### Table of minimum optical phonon frequency, lattice parameter a and density for crystals of space group P-4m2 that contain tin

Calculations with PBE in the unnamed plane-wave code gave the minimum optical phonon frequency, lattice parameter a and density shown below for 8 crystals of space group P-4m2 that contain tin.

```
crystal      min. optical phonon at Γ (cm⁻¹)   a (Å)  density (g/cm³)
Si3Sn                                     98  4.0622            3.527
ZnSnP2                                    80  4.0429            4.401
Ge3Sn                                     60  4.2328            5.189
ZnSnAs2                                   59  4.2193            5.284
Si3Ge4Sn                                  55  4.0610            4.317
GeSn3                                     42  4.5507            5.332
ZnSnSb2                                   42  4.5421            5.432
Cs2Sn2I3Cl3                             −132  6.0282            3.776
```

Crystals with a higher minimum optical phonon frequency mostly have a smaller lattice parameter a. Ge3Sn departs from the tendency relative to Si3Ge4Sn: a higher minimum optical phonon frequency (60 cm⁻¹ against 55 cm⁻¹) with a larger lattice parameter a (4.2328 Å against 4.0610 Å). The minimum optical phonon frequency is highest for Si3Sn, at 98 cm⁻¹, and lowest for Cs2Sn2I3Cl3, at −132 cm⁻¹. For ZnSnP2 80 cm⁻¹, ZnSnAs2 59 cm⁻¹, ZnSnSb2 42 cm⁻¹, where one element moves down its group, each step lowers the minimum optical phonon frequency. Expect slightly high volumes and slightly low densities from PBE, compared with measurement. The table reports imaginary phonon frequencies as negative values. Any negative value therefore marks the structure as unstable in the form considered.